**Table of maximum atomic spin moment and maximum gap near the Fermi level for point defects in crystals that contain nitrogen**

For 15 point defects in crystals that contain nitrogen, the table gives maximum atomic spin moment and maximum gap near the Fermi level as calculated with PBEsol in CP2K. All structures had first been relaxed, using PBE.

| crystal | crystal structure | defect | max. spin moment of an atom (μB) | max. gap near the Fermi level (eV) |
|---|---|---|---|---|
| YAl2InN4 | P-42m | Y vacancy, cell of 31 atoms | 0.6 | 0.4 |
| Ge3Sn3N8 | P-6 | H interstitial, cell of 29 atoms | 0.9 | 0.5 |
| AlGaIn2N4 | Pm | N interstitial, cell of 33 atoms | 0.5 | 0.5 |
| SiGeSnN4 | Pm | Sn vacancy (site 1 of 2), cell of 27 atoms | 0.9 | 0.5 |
| Ge3N4 | I-43d | N vacancy, cell of 27 atoms | 0.2 | 0.8 |
| Si3Ge3N8 | Pm | N vacancy (site 2 of 8), cell of 27 atoms | 0.3 | 1.0 |
| TaNO | P2_1/c | C-doped, cell of 24 atoms | 0.4 | 1.1 |
| TaNbAl2N4O2 | P1 | 12.5% C | 0.7 | 1.3 |
| SiGeN2O | P2_1 | Sb-doped, cell of 30 atoms | 0.4 | 1.3 |
| YAl3N4 | P3m1 | C-doped, cell of 32 atoms | 0.6 | 1.6 |
| Si2N2O | Cmc2_1 | N vacancy, cell of 39 atoms | 0.4 | 1.7 |
| Si5GeN8 | I-4 | C-doped, cell of 28 atoms | 0.7 | 2.0 |
| Al5GaN6 | Cm | N vacancy (site 6 of 6), cell of 35 atoms | 0.3 | 2.4 |
| Si3N4 | P6_3/m | C-doped, cell of 28 atoms | 0.7 | 2.8 |
| MgSiN2 | Pna2_1 | Mg vacancy, cell of 31 atoms | 0.5 | 3.2 |

Of all entries, the Mg vacancy in MgSiN2 has the largest maximum gap near the Fermi level (3.2 eV) and the Y vacancy in YAl2InN4 the smallest (0.4 eV). Sorting by maximum gap near the Fermi level leaves the maximum atomic spin moment without any clear pattern.